Calculations with rev-vdW-DF2 in VASP 6.6.1 provided the distance to the site's neighbours, maximum gap near the Fermi level, substitution energy and change in volume per atom for the 11 point defects in crystals that contain molybdenum in the following table.

| crystal | crystal structure | defect | mean distance to neighbours (Å) | max. gap near the Fermi level (eV) | substitution energy (eV) | change in volume (%) |
|---|---|---|---|---|---|---|
| WMoTe3Se | P-3m1 | S-doped, cell of 36 atoms | 2.4151 | 0.300 | -1.3 | -1.03 |
| WMoSe4 | P-6m2 | Sc-doped, cell of 24 atoms | 2.6186 | 0.340 | -0.4 | 1.74 |
| Mo2TeSe3 | P-6m2 | Br-doped, cell of 36 atoms | 2.6037 | 0.440 | 0.0 | -0.95 |
| WMoTeSe3 | P3m1 | V-doped, cell of 24 atoms | 2.5780 | 0.578 | 0.1 | -0.60 |
| MoTeSe | P-3m1 | P-doped, +1.2% biaxial strain in the (0001) plane, cell of 24 atoms | 2.4291 | 0.334 | 0.4 | -2.13 |
| Mo4Te7Se | P3m1 | W-doped, cell of 36 atoms | 2.7310 | 0.456 | 0.6 | 0.01 |
| WMoTe4 | P-6m2 | Cr-doped, cell of 24 atoms | 2.6597 | 0.623 | 0.7 | -0.68 |
| Mo2Se3S | P3m1 | Br-doped, cell of 24 atoms | 2.6506 | 0.412 | 1.0 | 0.14 |
| WMo2Se2S4 | P3m1 | Br-doped, cell of 36 atoms | 2.6323 | 0.242 | 1.0 | 0.20 |
| WMoS4 | P-6m2 | Al-doped, +1.6% biaxial strain in the (0001) plane, cell of 24 atoms | 2.4140 | 0.310 | 2.7 | -0.84 |
| WMoTe2Se2 | P3m1 | Bi-doped, +2.25% biaxial strain in the (0001) plane, cell of 24 atoms | 2.9201 | 0.259 | 3.5 | 1.40 |

In general, a larger change in volume per atom goes with a larger distance to the site's neighbours in this table, though not in every case. Compared with W-doped Mo4Te7Se, Sc-doped WMoSe4 has the larger change in volume per atom (1.74 % against 0.01 %), but its distance to the site's neighbours, 2.6186 Å, is smaller than the 2.7310 Å of W-doped Mo4Te7Se. Of all entries, Bi-doped WMoTe2Se2 has the largest distance to the site's neighbours (2.9201 Å) and Al-doped WMoS4 the smallest (2.4140 Å). For these neutral defects, the energies assume that atoms are exchanged with the pure elements.